The values below are calculated, not measured. They give the Poisson's ratio, Young's modulus and longitudinal speed of sound of 14 crystals of four elements, from GFN1-xTB runs in tblite 0.8.0. These calculations do not show whether all of these crystals can be made. Some of them exist only on paper.

\begin{tabular}{lrrrr}
\hline
crystal & structure & Poisson's ratio & Young's modulus (GPa) & longitudinal speed of sound (km/s) \\
\hline
Si3GeSnC5 & C222\_1 & 0.2466 & 288 & 8.55 \\
B5SbAsP3 & R3m & 0.1922 & 285 & 8.47 \\
HfTi3C2N2 & Pmm2 & 0.2685 & 305 & 6.97 \\
Si5GeSnC3 & Cm & 0.2981 & 135 & 6.79 \\
Co6PdPtSi8 & R3 & 0.3470 & 145 & 5.58 \\
Al3Ga3As2P4 & Cm & 0.2648 & 88 & 5.54 \\
Al2GaAs2P & I-4m2 & 0.2884 & 84 & 5.32 \\
Al6SbAs4P & Cm & 0.3227 & 73 & 5.25 \\
AlGaIn3P5 & C222\_1 & 0.3156 & 78 & 5.23 \\
Ga4SbAsP2 & P-42m & 0.2971 & 77 & 4.74 \\
Al4GaInAs6 & C222 & 0.3387 & 62 & 4.56 \\
Ga2InBAs4 & P3m1 & 0.3383 & 71 & 4.46 \\
GaIn3AsN3 & Amm2 & 0.3488 & 66 & 4.16 \\
SiGe4Sn2Pb & Pm & 0.3402 & 58 & 3.97 \\
\hline
\end{tabular}

Si3GeSnC5 has the highest longitudinal speed of sound in the table, 8.55 km/s. SiGe4Sn2Pb has the lowest, 3.97 km/s. As a rule, the longitudinal speed of sound is higher where the Young's modulus is higher. The rule does not always hold. Compare HfTi3C2N2 and Si3GeSnC5: Young's modulus 305 GPa and 288 GPa, longitudinal speed of sound 6.97 km/s and 8.55 km/s. Here the crystal with the higher Young's modulus has the lower longitudinal speed of sound, against the trend. The longitudinal speed of sound averages 7.44 km/s over the 3 crystals that contain carbon. Over the other crystals it averages 5.21 km/s.